Below you'll find mean nearest-neighbour distance, layer spacing, energy above the bulk and minimum direct gap for 8 sheets that contain selenium. These are calculated values. I used the unnamed code with LDA.

| crystal | form | mean nearest-neighbour distance (Å) | layer spacing (Å) | energy above the bulk (J/m²) | minimum direct gap (eV) |
|---|---|---|---|---|---|
| Bi2Te2Se | 2 layers | 3.0208 | 9.82 | 0.3 | 0.502 |
| BiSbSe3 | 2 layers | 2.8324 | 9.27 | 0.3 | 0.356 |
| Sb4Te4SeS | 2 layers | 2.8134 | 9.79 | 0.3 | 0.453 |
| Sc3BiTe5Se | 2 layers | 2.7795 | 9.88 | 0.3 | 0.250 |
| SnSeS | 4 layers | 2.6144 | 5.79 | 0.2 | 0.833 |
| ZnSnSe2 | 2 layers | 2.5231 | 7.71 | 0.3 | 0.771 |
| GaInSeS | 2 layers | 2.4682 | 7.86 | 0.2 | 1.286 |
| Pt3Se4S2 | 2 layers | 2.4303 | 4.79 | 0.4 | 0.359 |

Energy above the bulk and minimum direct gap tend to go opposite ways. Where the energy above the bulk is higher, the minimum direct gap is usually smaller. It doesn't hold for every pair. Pt3Se4S2 has an energy above the bulk of 0.4 J/m² and Sc3BiTe5Se one of 0.3 J/m². Still, the minimum direct gap of Pt3Se4S2 (0.359 eV) is larger than that of Sc3BiTe5Se (0.250 eV). Of all these crystals, GaInSeS has the largest minimum direct gap and Sc3BiTe5Se the smallest. The values are 1.286 eV and 0.250 eV. The 3 crystals that contain bismuth have a mean minimum direct gap of 0.369 eV. The others average 0.740 eV.